For 11 crystals of space group Imm2 that contain sulfur, the formation energy and band gap were calculated with r2SCAN in VASP and are given in the table. The mean atomic mass column follows directly from the formula, not from the calculations.

```
crystal      formation energy (eV/atom)  band gap (eV)  mean atomic mass (u)
Mg3SeS2                           -1.59            3.6                  36.0
Zn5TeSe2S2                        -0.81            1.6                  67.7
GaBiTeS2                          -0.36            1.2                  94.1
Cd5Te2Se2S                        -0.66            0.9                 100.7
In4Cu4SeS7                        -0.63            0.3                  63.6
Hg3SeS2                           -0.21            0.0                 124.1
GeBi2Te2S2                        -0.15            0.0                 115.7
GeAs2Te2S2                         0.05            0.0                  77.4
CdHg2Se2S                         -0.40            0.0                 117.3
ScGeBiTe2S2                       -0.64            0.0                  92.3
GeSb2Te2S2                        -0.07            0.0                  90.8
```

The formation energy ranges from -1.59 eV/atom for Mg3SeS2 to 0.05 eV/atom for GeAs2Te2S2. Crystals with a higher formation energy tend to have a smaller band gap.

This does not hold for GaBiTeS2 and ScGeBiTe2S2. The formation energy of GaBiTeS2 is higher, -0.36 eV/atom against -0.64 eV/atom, while its band gap is larger, 1.2 eV against 0.0 eV. The mean formation energy is -0.72 eV/atom for the 6 crystals that contain selenium and -0.23 eV/atom for all others in the table. Replacing one element by the next in its group gives the series GeAs2Te2S2 0.05 eV/atom, GeSb2Te2S2 -0.07 eV/atom, GeBi2Te2S2 -0.15 eV/atom. The formation energy decreases throughout. Some of these crystals are hypothetical, and calculations of this kind do not show whether all of them can be made.